# Calculated work function and surface energy for films that contain silicon

The following table gives the work function and surface energy for 8 films that contain silicon. These values come from PW91 calculations carried out in SIESTA 5.4.2.

| crystal | crystal structure | film | work function (eV) | surface energy (J/m²) |
|---|---|---|---|---|
| Ti4PdSi(11-20) | P-6m2 | 6.7 Å | 3.75 | 1.968 |
| SiGe2Pb3(11-20) | P3m1 | 6.8 Å | 4.07 | 0.449 |
| HfSi(10-10) | NiAs type | 6.4 Å | 4.31 | 1.395 |
| NiSi(001) | P2_13 | 6.7 Å | 4.54 | 0.989 |
| TiPdSi2(010) | Pmn2_1 | 11.8 Å | 4.59 | 0.835 |
| CoAuSi2(010) | Pmn2_1 | 16.4 Å | 4.65 | 1.206 |
| PtSi(001) | Pnma | 6.0 Å | 4.66 | 1.512 |
| PtIrSi2(010) | P2_1/m | 5.3 Å | 4.70 | 1.913 |

Across these crystals, the work function does not follow the surface energy in any clear way. Of the crystals in the table, PtIrSi2(010) has the largest work function (4.70 eV) and Ti4PdSi(11-20) the smallest work function (3.75 eV).